Data for films with (100) faces: electron affinity and ionisation energy

In the table below, 10 films with (100) faces are listed together with their electron affinity and ionisation energy, which were calculated with r2SCAN using VASP.

```
crystal         crystal structure             film  electron affinity (eV)  ionisation energy (eV)
Mg4NiO5(100)                 C2/m           17.1 Å                   4.346                    4.36
SiGe(100)                    Iba2  6.8 Å, H-capped                   3.513                    4.44
In5Sb2As3(100)              I-4m2            4.4 Å                   3.740                    4.93
Ga3Sb2P(100)                 Imm2            8.3 Å                   3.930                    5.00
KAgSb2S4(100)                  C2           13.6 Å                   3.279                    5.02
FeB2(100)                    Pnma            4.8 Å                   5.202                    5.32
MgZn2Te3(100)                Imm2            4.4 Å                   2.754                    5.81
GaAlN2(100)                Pca2_1            8.2 Å                   3.311                    5.83
MgCdHg3S5(100)               Imm2            4.1 Å                   4.082                    5.95
Cd5SeS4(100)                 Imm2            6.2 Å                   3.959                    6.05
```

The ionisation energy and the electron affinity do not appear to be related in any clear way here. In this set, the electron affinity is largest for FeB2(100) and smallest for MgZn2Te3(100), with values of 5.202 eV and 2.754 eV.